Crystals that contain silicon: elastic constant C33, elastic constant C12, density and elastic constant C11

Take 10 crystals that contain silicon. Their elastic constant C33, elastic constant C12, density and elastic constant C11, as listed below, were obtained from PET-OMat-S+D3(BJ) calculations in UPET 0.3.1.

| crystal | structure | C33 (GPa) | C12 (GPa) | density (g/cm³) | C11 (GPa) |
|---|---|---|---|---|---|
| SiPbAs2 | R3m | 42 | 15.33 | 5.61 | 63 |
| SiGeP2 | P3m1 | 36 | 33.58 | 2.96 | 139 |
| Mg2SiSnN4 | I-4 | 182 | 100.99 | 4.28 | 227 |
| Zr2Pt2SiGe | R3m | 259 | 120.90 | 9.82 | 251 |
| ZrSiC2 | P3m1 | 337 | 97.40 | 4.51 | 282 |
| TiSi5N8 | I-4 | 308 | 222.19 | 3.53 | 317 |
| HfSiC2 | P-4m2 | 285 | 59.06 | 7.39 | 319 |
| SiSnC2 | P6_3mc | 402 | 87.99 | 5.42 | 332 |
| TiSi8SnC10 | R3m | 477 | 101.84 | 3.84 | 411 |
| Si3GeC4 | P3m1 | 518 | 104.77 | 3.99 | 466 |

The density and the elastic constant C12 do not track each other here. Knowing one tells you little about the other. Zr2Pt2SiGe has the highest density here, 9.82 g/cm³. SiGeP2 has the lowest, 2.96 g/cm³.